### Crystals of four elements: Fermi velocity and density of states near the Fermi level

For 19 crystals of four elements, the table lists Fermi velocity and density of states near the Fermi level as calculated at the PBE level in FLEUR. I took the structures from an earlier relaxation at the PBEsol level. Note on the table: the mean atomic mass is taken from the formula and is not a calculated quantity. I cannot tell from these calculations whether every crystal listed can be made, and some are known only on paper.

\begin{tabular}{lrrrr}
\hline
crystal & structure & mean Fermi velocity (×10⁵ m/s) & mean atomic mass (u) & DOS within 0.2 eV of the Fermi level (states/eV per atom) \\
\hline
ZrMoCN & P4/mmm & 5.92 & 53 & 0.5 \\
CoIrRuW & Pmmm & 4.74 & 134 & 0.5 \\
TaWCN & R3m & 6.65 & 98 & 0.3 \\
NaNdMgHg & F-43m & 1.41 & 98 & 2.1 \\
WMoSiC & P3m1 & 4.37 & 80 & 0.3 \\
ZrVSiGe & Pmm2 & 3.10 & 61 & 0.8 \\
PdPtBiSb & P3m1 & 7.24 & 158 & 0.5 \\
GaAgTeSe & P3m1 & 6.35 & 96 & 0.4 \\
MnFeCoSn & F-43m & 1.66 & 72 & 0.8 \\
LiTlCuAu & F-43m & 11.78 & 118 & 0.3 \\
TiNbCN & P-6m2 & 5.15 & 42 & 0.5 \\
TiVCN & P4/mmm & 4.91 & 31 & 0.5 \\
FeNiSbI & P3m1 & 2.31 & 91 & 1.0 \\
GaCuTeO & P3m1 & 4.37 & 69 & 0.5 \\
CoNiIrMo & Pmmm & 2.43 & 101 & 1.1 \\
NbMoCN & P3m1 & 3.70 & 54 & 0.2 \\
MnGaFeCo & F-43m & 1.15 & 60 & 1.0 \\
ZrNbCN & R3m & 6.73 & 53 & 0.3 \\
GaAuPdSb & P3m1 & 8.48 & 124 & 0.3 \\
\hline
\end{tabular}

Where the Fermi velocity is higher, the density of states near the Fermi level tends to be lower. PdPtBiSb goes against this. Its Fermi velocity is higher than that of NbMoCN (7.24 ×10⁵ m/s against 3.70 ×10⁵ m/s), yet its density of states near the Fermi level is higher (0.5 states/eV per atom against 0.2 states/eV per atom).

Among the 3 entries that contain iron, the Fermi velocity averages 1.71 ×10⁵ m/s. The remaining crystals average 5.46 ×10⁵ m/s. The Fermi velocity is highest for LiTlCuAu and lowest for MnGaFeCo.